For 10 crystals of space group I4_1/amd that contain nitrogen, we calculated the volume per atom, band gap and density with PBEsol, running VASP. Here is what came out.

| crystal | volume per atom (Å³) | band gap (eV) | density (g/cm³) |
|---|---|---|---|
| Sn2N | 18.0 | 0.00 | 7.723 |
| Li3BN2 | 9.2 | 3.24 | 1.802 |
| W2N | 11.9 | 0.00 | 17.688 |
| Li4PbN2 | 13.7 | 0.17 | 4.564 |
| Li3AlN2 | 10.3 | 0.51 | 2.044 |
| BaNa4N2 | 21.6 | 0.00 | 2.827 |
| Ru2N | 11.1 | 0.00 | 10.811 |
| Mo2N | 11.8 | 0.00 | 9.669 |
| Li3GaN2 | 11.3 | 1.72 | 2.904 |
| ScGaN2 | 10.4 | 1.45 | 5.671 |

Where the density is higher, the band gap is usually smaller. The trend does not hold for ScGaN2 compared with BaNa4N2. With 5.671 g/cm³ against 2.827 g/cm³, ScGaN2 has the higher density, but its band gap of 1.45 eV is larger than that of BaNa4N2, which is 0.00 eV.

The same happens with Li3GaN2 and Li3AlN2. At 2.904 g/cm³, Li3GaN2 has the higher density (2.044 g/cm³ for Li3AlN2), and still its band gap of 1.72 eV is larger than the 0.51 eV found for Li3AlN2. The mean band gap is 1.41 eV among the 4 crystals that contain lithium and 0.24 eV among those that don't.

Keep in mind that PBEsol usually gives band gaps below the measured values.